This entry holds the formation energy, basal-plane Drude plasma energy and lattice parameter a of 9 crystals of space group P4/nmm, as calculated with r2SCAN in VASP.

```
crystal  formation energy (eV/atom)  basal-plane Drude plasma energy (eV)  a (Å)
NbSiAs                        −0.65                                  2.21  3.501
TiAu                          −0.49                                  4.53  3.327
WSiAs                         −0.05                                  4.69  3.474
ZrTaSi                        −0.76                                  4.79  3.831
HfTaSi                        −0.69                                  4.96  3.805
TaRuN                         −0.69                                  5.95  3.010
NbWC                          −0.43                                  6.51  3.214
RuWN                          −0.07                                  6.75  2.823
NbAlC                         −0.32                                  6.78  3.163
```

Crystals with a larger lattice parameter a tend to have a lower basal-plane Drude plasma energy, though not in every case. Compare HfTaSi and TiAu: lattice parameter a 3.805 Å and 3.327 Å, basal-plane Drude plasma energy 4.96 eV and 4.53 eV. Here the crystal with the larger lattice parameter a has the higher basal-plane Drude plasma energy, against the trend. Of all entries, NbAlC shows the highest basal-plane Drude plasma energy (6.78 eV) and NbSiAs the lowest (2.21 eV).